Calculated mean nearest-neighbour distance and formation energy for crystals of space group P6_3/mmc

The table below lists the mean nearest-neighbour distance and formation energy of 15 crystals of space group P6_3/mmc. All values were calculated with PET-MAD-S 1.6+D3(BJ) in UPET 0.3.1.

| crystal | mean nearest-neighbour distance (Å) | formation energy (eV/atom) |
|---|---|---|
| BiF3 | 2.35 | −2.634 |
| BaS | 3.09 | −2.386 |
| CsCdBr3 | 2.99 | −1.680 |
| CaMoN2 | 2.19 | −1.180 |
| MgMoN2 | 2.12 | −1.173 |
| NaS | 2.50 | −1.116 |
| CaGa2P2 | 2.51 | −0.827 |
| InS | 2.52 | −0.766 |
| MoSe2 | 2.52 | −0.753 |
| WSe2 | 2.53 | −0.627 |
| KZnP | 2.69 | −0.617 |
| ZnMoN2 | 2.12 | −0.514 |
| CsHgSb | 3.21 | −0.470 |
| KHgSb | 3.09 | −0.464 |
| CuBr | 2.37 | −0.380 |

Of the crystals listed, CuBr has the highest formation energy, at −0.380 eV/atom, and BiF3 has the lowest formation energy, at −2.634 eV/atom. Sorting the table by the formation energy leaves the mean nearest-neighbour distance without any clear pattern.